The table holds calculated band gaps for 11 crystals that contain magnesium. The method was PBE, and the program was GPAW. The atomic positions and cells had already been relaxed with PBEsol. The mean atomic mass needs no calculation of the crystal. The formula is enough. Band gaps calculated with PBE are usually smaller than measured ones. Keep in mind that calculations of this kind cannot tell us whether every crystal here can be made. Some are known only on paper.

| crystal | structure | band gap (eV) | mean atomic mass (u) |
|---|---|---|---|
| MgSn2PbO6 | P4/mmm | 1.8 | 56.49 |
| MgZn2Cd2O5 | Cm | 0.5 | 45.99 |
| Mg3AlGaO6 | R3m | 3.1 | 24.15 |
| MgZn2CdS4 | P3m1 | 1.7 | 49.46 |
| Mg2In2HgPb | Pm | 0.0 | 114.34 |
| NaMgAs | P4/nmm | 1.1 | 40.74 |
| MgCd2O3 | Cm | 0.6 | 49.52 |
| NaMgF3 | cubic perovskite | 6.1 | 20.86 |
| BaMgBiCl | P4/nmm | 0.0 | 101.52 |
| Mg2PtPb | P6_3/mmc | 0.0 | 112.72 |
| Mg2HgTe2Se | Imm2 | 1.1 | 97.23 |

There is a trend. A larger band gap tends to go with a lower mean atomic mass. Compare MgSn2PbO6 and MgZn2Cd2O5. The band gap is larger for MgSn2PbO6, 1.8 eV against 0.5 eV. Still, the mean atomic mass of MgSn2PbO6 is higher, 56.49 u against 45.99 u.